**Films with (001) faces: surface energy and work function**

Here are 8 films with (001) faces together with their surface energy and work function. These values are calculated, not measured: the method is PBEsol, and the program is GPAW.

| crystal | crystal structure | film | surface energy (J/m²) | work function (eV) |
|---|---|---|---|---|
| NiPd2IrGe2(001) | P-4m2 | 6.4 Å | 1.420 | 4.789 |
| ZnAl2(001) | Immm | 8.5 Å | 1.069 | 3.870 |
| Co2SiGe(001) | P2_1 | 4.5 Å | 2.159 | 4.688 |
| Pd2Pt3(001) | C2/m | 13.1 Å | 2.038 | 4.922 |
| Fe2MoB4(001) | Immm | 18.8 Å | 2.735 | 4.679 |
| TaSiGe(001) | C2 | 6.7 Å | 2.276 | 4.315 |
| MnReGe2(001) | P2_1 | 14.4 Å | 2.293 | 4.633 |
| CrMoSi2(001) | P2_1 | 4.7 Å | 2.432 | 4.219 |

The work function and the surface energy do not seem to follow each other here in any clear way. The largest work function in the table belongs to Pd2Pt3(001) (4.922 eV). The smallest belongs to ZnAl2(001) (3.870 eV).